Films with (111) faces and their surface energy and mean nearest-neighbour distance

Each row is one of 19 films with (111) faces. The columns give the surface energy and mean nearest-neighbour distance. These are calculated values (MEAM, LAMMPS 22 Jul 2025).

```
crystal,crystal structure,film,surface energy (J/m²),mean nearest-neighbour distance (Å)
TiCo3(111),Cu3Au type,10.2 Å,2.353,2.479
NiCu3(111),Cu3Au type,8.2 Å,1.237,2.490
Ni(111),fcc,14.0 Å,1.630,2.490
V(111),bcc,12.0 Å,2.717,2.513
Cu3Pd(111),Cu3Au type,6.4 Å,1.300,2.522
Fe3Pt(111),Cu3Au type,4.3 Å,2.306,2.533
Al2Pt(111),antifluorite,13.6 Å,0.557,2.552
Fe3Pd(111),Cu3Au type,6.5 Å,1.978,2.583
W(111),bcc,10.9 Å,4.006,2.637
VPt3(111),Cu3Au type,13.6 Å,2.049,2.687
Rh(111),fcc,19.7 Å,2.601,2.687
Mo(111),bcc,6.3 Å,3.002,2.692
FePd3(111),Cu3Au type,9.0 Å,1.776,2.694
AlPt3(111),Cu3Au type,8.9 Å,1.771,2.696
Ir(111),fcc,13.3 Å,2.837,2.715
Pd(111),fcc,11.4 Å,1.434,2.739
Ag(111),fcc,7.0 Å,0.834,2.841
Ti(111),fcc,14.2 Å,2.050,2.922
Zr(111),fcc,7.7 Å,2.064,3.205
```

W(111) has the highest surface energy in the table, with 4.006 J/m². Al2Pt(111) has the lowest surface energy, with 0.557 J/m². Mean nearest-neighbour distance and surface energy seem unrelated in this set of crystals. Neither follows the other in a clear way. The mean nearest-neighbour distance of Ir(111) is 2.715 Å. That of Pd(111) is 2.739 Å, almost the same. Still, their surface energy values differ clearly: 2.837 J/m² and 1.434 J/m².